Computed minimum direct gap, electron affinity and ionisation energy for a set of films that contain gallium

The table below lists the minimum direct gap, electron affinity and ionisation energy of 12 films that contain gallium, all calculated with HSE06@PBE in GPAW 26.7.0. The geometries were taken from an earlier relaxation with r2SCAN.

| crystal | crystal structure | film | minimum direct gap (eV) | electron affinity (eV) | ionisation energy (eV) |
|---|---|---|---|---|---|
| ZnGa2S4(101) | I-42m | 14.0 Å | 3.09 | 4.0 | 7.1 |
| GaAlAs2(11-20) | R3m | 6.0 Å | 1.10 | 4.6 | 5.6 |
| AlGa2Sb3(100) | I-4m2 | 6.6 Å | 1.00 | 4.4 | 5.0 |
| YGaIn2N4(010) | Cm | 8.9 Å | 1.57 | 3.6 | 5.1 |
| AlGa2As3(11-20) | P3m1 | 10.0 Å | 1.85 | 4.0 | 5.5 |
| AlGa2AsP2(11-20) | P3m1 | 3.9 Å | 2.81 | 3.4 | 6.1 |
| GaIn2P3(010) | Imm2 | 6.1 Å | 1.63 | 4.2 | 5.4 |
| GaAgO2(11-20) | R-3m | 7.5 Å | 1.92 | 4.3 | 6.2 |
| Ga2InP3(110) | Cmc2_1 | 7.7 Å | 2.60 | 3.4 | 6.0 |
| Al4GaP5(100) | Imm2 | 3.9 Å | 3.09 | 3.4 | 6.5 |
| LiGaSe2(110) | I-42d | 10.4 Å | 3.32 | 3.3 | 6.6 |
| GaAlP2(11-20) | P3m1 | 3.8 Å | 3.03 | 3.5 | 6.4 |

Sorting the crystals by minimum direct gap reveals a general tendency for the ionisation energy to be higher where the minimum direct gap is larger. A counterexample is provided by GaIn2P3(010), whose minimum direct gap of 1.63 eV is larger than the 1.10 eV of GaAlAs2(11-20), while its ionisation energy of 5.4 eV is lower than that of GaAlAs2(11-20), which is 5.6 eV. At 7.1 eV, the ionisation energy of ZnGa2S4(101) is highest among these crystals, and at 5.0 eV, that of AlGa2Sb3(100) is lowest.